Below are 9 crystals of four elements. We calculated their mean nearest-neighbour distance, formation energy and minimum optical phonon frequency with SevenNet-l3i5, using SevenNet 0.13.0.

| crystal | structure | mean nearest-neighbour distance (Å) | formation energy (eV/atom) | min. optical phonon at Γ (cm⁻¹) |
|---|---|---|---|---|
| ScGeSbS4 | I-4m2 | 2.619 | -0.75 | -165 |
| GaPd3BiS2 | R-3m | 2.526 | -0.34 | -53 |
| GaBSbAs | P3m1 | 2.283 | 0.14 | 57 |
| Ti3GeSnC3 | P4/mmm | 2.275 | 0.11 | -280 |
| Zr6HfTiN8 | P2/m | 2.258 | -1.72 | 98 |
| Ba2InSbO6 | P4/mmm | 2.215 | -2.07 | 80 |
| Hf3Nb4C3N4 | Cm | 2.205 | -1.10 | 83 |
| TiSnPb2O6 | Fm-3m | 2.166 | -1.83 | -108 |
| CaTiAl2O6 | I-42m | 1.944 | -2.84 | -287 |

The formation energy spans from -2.84 eV/atom for CaTiAl2O6 to 0.14 eV/atom for GaBSbAs. Crystals with a larger mean nearest-neighbour distance tend to have a higher formation energy as well. Take ScGeSbS4 and GaBSbAs. The mean nearest-neighbour distance of ScGeSbS4 is larger (2.619 Å vs. 2.283 Å), but its formation energy is lower (-0.75 eV/atom vs. 0.14 eV/atom). This goes against the trend. Negative entries in the phonon table are imaginary frequencies. If one appears, the structure is not stable as given. These calculations do not show whether all of these crystals can be made. Some exist only on paper.